Calculated minimum direct gaps for crystals of space group P3m1

For 14 crystals of space group P3m1, I give the minimum direct gaps below. These are calculated values, obtained with LDA as implemented in GPAW 26.7.0. Structures had been relaxed with PBEsol prior to these runs. I took the mean atomic mass from the formula, not from the calculations. Whether each crystal here can actually be made is beyond what these calculations show. Some exist only on paper.

```
crystal,minimum direct gap (eV),mean atomic mass (u)
Pb3TeSeS,0.30,143.37
AlGaIn2N4,0.37,47.80
Cd4Se3S,0.41,89.83
Mg2Zn3HgTe6,0.44,100.91
Cd2SeS,0.47,83.96
Al2GaIn3N6,0.62,46.02
ScGaIn2P4,0.82,58.53
Mg6Cd2Se3S5,1.21,47.99
Mg3Zn5O8,1.29,32.99
Al2InAsP2,1.52,50.94
Al5GaP6,1.84,32.54
AlGa2N3,2.53,34.74
ScAl3N4,2.95,22.74
ZrSiGe2O8,3.12,32.71
```

Crystals with a larger minimum direct gap mostly have a lower mean atomic mass, though not in every case. I note an exception in Cd2SeS and AlGaIn2N4. The minimum direct gap is 0.47 eV for Cd2SeS and 0.37 eV for AlGaIn2N4, and the mean atomic mass is 83.96 u and 47.80 u, so the mean atomic mass of Cd2SeS is higher. Likewise, Al2InAsP2 and Al2GaIn3N6 do not follow the pattern. The larger minimum direct gap belongs to Al2InAsP2 (1.52 eV vs. 0.62 eV for Al2GaIn3N6), while the mean atomic mass of Al2InAsP2, 50.94 u, is higher than that of Al2GaIn3N6, 46.02 u. Averaged over the 4 crystals that contain selenium, the minimum direct gap is 0.60 eV, against 1.55 eV for the rest.